The elastic constant C44 and volume per atom of 20 crystals of four elements were calculated with PET-OMat-S in UPET 0.3.1, and the results are collected in the following table.

<table>
<tr><th>crystal</th><th>structure</th><th>C44 (GPa)</th><th>volume per atom (Å³)</th></tr>
<tr><td>CrW2MoN4</td><td>P3m1</td><td>165</td><td>9.8</td></tr>
<tr><td>MnFe4Ni3Pt2</td><td>P4mm</td><td>116</td><td>12.4</td></tr>
<tr><td>Nb2CrWN2</td><td>P4mm</td><td>107</td><td>12.0</td></tr>
<tr><td>TiAlCoPt</td><td>P4mm</td><td>77</td><td>14.1</td></tr>
<tr><td>TiVMnCo</td><td>P4mm</td><td>69</td><td>12.5</td></tr>
<tr><td>Zn3Ni3AuPt</td><td>P-4m2</td><td>66</td><td>13.4</td></tr>
<tr><td>Y3Ti3Al2C2</td><td>P4mm</td><td>59</td><td>18.8</td></tr>
<tr><td>VAl4HgSe8</td><td>F-43m</td><td>38</td><td>23.0</td></tr>
<tr><td>TaRuCN</td><td>P-6</td><td>34</td><td>11.3</td></tr>
<tr><td>Al4In2AsP5</td><td>P3m1</td><td>34</td><td>23.1</td></tr>
<tr><td>Zn2CdHgS4</td><td>P-42m</td><td>33</td><td>23.2</td></tr>
<tr><td>MnFeAgGe</td><td>F-43m</td><td>32</td><td>14.5</td></tr>
<tr><td>Cu2AgAuSn2</td><td>I4mm</td><td>31</td><td>18.7</td></tr>
<tr><td>AlGa5SbAs5</td><td>P3m1</td><td>29</td><td>24.8</td></tr>
<tr><td>BeAg2SnS4</td><td>I-4</td><td>25</td><td>21.6</td></tr>
<tr><td>MgBe3Se2S2</td><td>R3m</td><td>22</td><td>17.9</td></tr>
<tr><td>NaSbSeS</td><td>R3m</td><td>19</td><td>24.9</td></tr>
<tr><td>Cd2HgTe2S</td><td>P3m1</td><td>13</td><td>33.0</td></tr>
<tr><td>Na6ZnSe3S</td><td>P6_3mc</td><td>12</td><td>24.4</td></tr>
<tr><td>Na4BN2Cl</td><td>P4/mmm</td><td>0</td><td>26.2</td></tr>
</table>

With 33.0 Å³, Cd2HgTe2S has the largest volume per atom of all entries, whereas the volume per atom of CrW2MoN4, 9.8 Å³, is the smallest. Elastic constant C44 and volume per atom are negatively correlated in this set: crystals whose elastic constant C44 is higher mostly have a smaller volume per atom. Compared with TaRuCN, TiAlCoPt combines a higher elastic constant C44 (77 GPa versus 34 GPa) with a larger volume per atom (14.1 Å³ versus 11.3 Å³), contrary to the tendency stated above. Averaged over the 3 crystals that contain mercury, the volume per atom is 26.4 Å³. For the remaining crystals the mean is 17.7 Å³.